Computed density of states near the Fermi level and distance to the site's neighbours for point defects in crystals that contain palladium

The table lists the density of states near the Fermi level and distance to the site's neighbours of 9 point defects in crystals that contain palladium. All values were calculated with PBEsol in VASP.

```
crystal	crystal structure	defect	DOS within 0.4 eV of the Fermi level (states/eV per atom)	mean distance to neighbours (Å)
PdPtTe2Se2	P3m1	12.5% S	0.39	2.48
Fe5Co4Pd	P4/mmm	25% Ru	1.03	2.56
FePd	R-3m	Co-doped, cell of 32 atoms	0.94	2.64
TiPdGe	P-62m	Sb-doped, cell of 27 atoms	0.61	2.67
NiPdSiGe	Pmm2	25% Sn	0.30	2.69
PdPtTe2	P2_1/m	12.5% Ag	0.48	2.73
BaPd2	cubic Laves	Pt-doped, cell of 24 atoms	0.31	2.78
LiMgPdSn	F-43m	12.5% In	0.25	2.79
Cd3Pd	Cu3Au type	Pt-doped, cell of 32 atoms	0.32	2.95
```

Of all entries, Fe5Co4Pd with 25% Ru has the highest density of states near the Fermi level (1.03 states/eV per atom). LiMgPdSn with 12.5% In has the lowest (0.25 states/eV per atom). The density of states near the Fermi level tends to be lower in crystals whose distance to the site's neighbours is larger. For Co-doped FePd and PdPtTe2Se2 with 12.5% S the order is not as expected. Co-doped FePd has a larger distance to the site's neighbours (2.64 Å against 2.48 Å) and a higher density of states near the Fermi level (0.94 states/eV per atom against 0.39 states/eV per atom).